Table of density of states near the Fermi level, Fermi velocity and density for crystals that contain nickel

The table lists density of states near the Fermi level, Fermi velocity and density for 10 crystals that contain nickel, calculated with PBEsol in the unnamed plane-wave code.

| crystal | DOS within 0.2 eV of the Fermi level (states/eV per atom) | mean Fermi velocity (×10⁵ m/s) | density (g/cm³) |
|---|---|---|---|
| FeCoNiPt (Pmmm) | 0.7 | 3.667 | 12.8 |
| MnFeNi (P3m1) | 1.3 | 2.806 | 9.2 |
| NiPtW2 (Pmmm) | 0.8 | 3.560 | 18.3 |
| NiMo2 (fluorite) | 1.3 | 3.597 | 9.1 |
| NiPbC (half-Heusler) | 0.5 | 5.398 | 10.1 |
| Ti2NiMo (P4/mmm) | 0.9 | 2.944 | 7.3 |
| CoNiCuMo (I-4m2) | 0.8 | 2.862 | 9.9 |
| NiCuSn (I4mm) | 0.4 | 7.312 | 9.4 |
| AlNiCuIr (Pmmm) | 0.4 | 3.743 | 11.6 |
| NiCuSn2 (P-3m1) | 0.4 | 8.651 | 8.6 |

Mean density of states near the Fermi level: 0.5 states/eV per atom for the 4 crystals that contain copper, 0.9 states/eV per atom for the others. Fermi velocity tends to be lower where density of states near the Fermi level is higher. NiMo2 and CoNiCuMo go against this: NiMo2 has the higher density of states near the Fermi level (1.3 states/eV per atom against 0.8 states/eV per atom) but the higher Fermi velocity (3.597 ×10⁵ m/s against 2.862 ×10⁵ m/s).